### Computed surface energy and mean nearest-neighbour distance for a set of films with (11-20) faces

The table below lists the surface energy and mean nearest-neighbour distance of 9 films with (11-20) faces. All values were calculated with MACE-MPA-0 in MACE.

```
crystal	crystal structure	film	surface energy (J/m²)	mean nearest-neighbour distance (Å)
GaInTe2(11-20)	R-3m	4.3 Å	0.125	2.89
GaInSbN(11-20)	R3m	7.8 Å	0.287	2.16
Ga3Sb2As(11-20)	P3m1	6.3 Å	0.434	2.55
Al4BiSbAs2(11-20)	R3m	6.4 Å	0.435	2.51
CdSiN2(11-20)	R3m	6.3 Å	0.468	1.83
Ag2F(11-20)	CdI2 type	7.6 Å	0.643	2.46
LaLuO3(11-20)	P3m1	3.8 Å	1.003	2.15
GaInO3(11-20)	R3c	5.3 Å	1.076	1.97
ZrMoN2(11-20)	P-6m2	7.5 Å	1.284	2.13
```

The largest mean nearest-neighbour distance in the table belongs to GaInTe2(11-20) (2.89 Å), and the smallest belongs to CdSiN2(11-20) (1.83 Å). In most cases, a higher surface energy goes together with a smaller mean nearest-neighbour distance. One exception: Al4BiSbAs2(11-20) has a higher surface energy than GaInSbN(11-20) (0.435 J/m² against 0.287 J/m²), while the mean nearest-neighbour distance of Al4BiSbAs2(11-20) is larger (2.51 Å against 2.16 Å).